# Computed minimum optical phonon frequency, Grüneisen parameter and basal-plane lattice thermal conductivity at 300 K for a set of crystals that contain barium

The following values of minimum optical phonon frequency, Grüneisen parameter and basal-plane lattice thermal conductivity at 300 K for 6 crystals that contain barium are calculated, not measured. The calculations used PBEsol as implemented in VASP.

```
crystal   structure  min. optical phonon at Γ (cm⁻¹)  Grüneisen parameter at 300 K  basal-plane lattice thermal conductivity at 300 K (W/(m K))
Ba2PCl         R-3m                               75                          1.52                                                         2.41
BaSe3       P-42_1m                               59                          1.51                                                         1.13
BaLiAs        P-6m2                               79                          1.34                                                         3.18
BaMg2Bi2      P-3m1                               51                          1.27                                                         5.55
BaSb2O6       P-31m                               91                          0.65                                                         9.41
BaHgO2         R-3m                               76                          0.61                                                         5.77
```

The Grüneisen parameter and the basal-plane lattice thermal conductivity at 300 K tend to move in opposite directions across the table. Ba2PCl and BaSe3 run against this trend. The basal-plane lattice thermal conductivity at 300 K of Ba2PCl is higher (2.41 W/(m K) versus 1.13 W/(m K)), while its Grüneisen parameter is larger (1.52 versus 1.51).